For 11 phosphorus vacancies we tabulate the maximum shift of a host atom, outward shift of the neighbours, defect formation energy and density of states near the Fermi level. These are computed results, obtained with PBEsol using the unnamed code.

```
crystal    crystal structure                                                                              defect  max. shift of a host atom (Å)  mean outward shift of neighbours (Å)  defect formation energy (eV)  DOS within 0.4 eV of the Fermi level (states/eV per atom)
TaNbAsP                 Imm2                                                         P vacancy, cell of 35 atoms                           0.05                                   0.0                         4.736                                                       0.32
GaNi7P2               I4/mmm                                                         P vacancy, cell of 49 atoms                           0.09                                  -0.1                         3.413                                                       0.58
Cr2WP3                 P-6m2                                          P vacancy (next to 6 Cr), cell of 23 atoms                           0.10                                   0.0                         3.158                                                       0.71
AlB2AsP2                  Cm  P vacancy (3-fold site), +3% biaxial strain in the (10-10) plane, cell of 23 atoms                           0.86                                   0.9                         2.597                                                       0.22
SrZrNi4P4               C2/m                                           P vacancy (site 1 of 2), cell of 29 atoms                           0.37                                   0.1                         2.586                                                       0.45
WP2                     C2/m                                           P vacancy (8-fold site), cell of 35 atoms                           0.13                                   0.0                         2.516                                                       0.38
NiAsP                 Pca2_1                                                         P vacancy, cell of 23 atoms                           1.04                                  -0.2                         2.262                                                       0.29
Ca3As2P                P-62m                                                         P vacancy, cell of 35 atoms                           0.19                                  -0.2                         1.922                                                       0.15
AlP                NiAs type                                                         P vacancy, cell of 47 atoms                           0.08                                   0.1                         1.897                                                       0.15
In2SbP                   R3m                                                         P vacancy, cell of 27 atoms                           1.52                                  -0.4                         1.757                                                       0.28
In4SbPN2                  Cm                                                         P vacancy, cell of 31 atoms                           0.59                                  -0.3                        -0.343                                                       0.17
```

For the defect formation energy, the extremes are the P vacancy in TaNbAsP (4.736 eV) and the P vacancy in In4SbPN2 (-0.343 eV), the former being the highest and the latter the lowest. As a general trend, a crystal with a higher density of states near the Fermi level tends to have a higher defect formation energy too. One case running against this is the P vacancy in Cr2WP3, whose density of states near the Fermi level (0.71 states/eV per atom) exceeds that of the P vacancy in TaNbAsP (0.32 states/eV per atom) while its defect formation energy (3.158 eV) is lower than that of the P vacancy in TaNbAsP (4.736 eV). The defects are neutral, and their energies refer to atoms exchanged with the pure elements.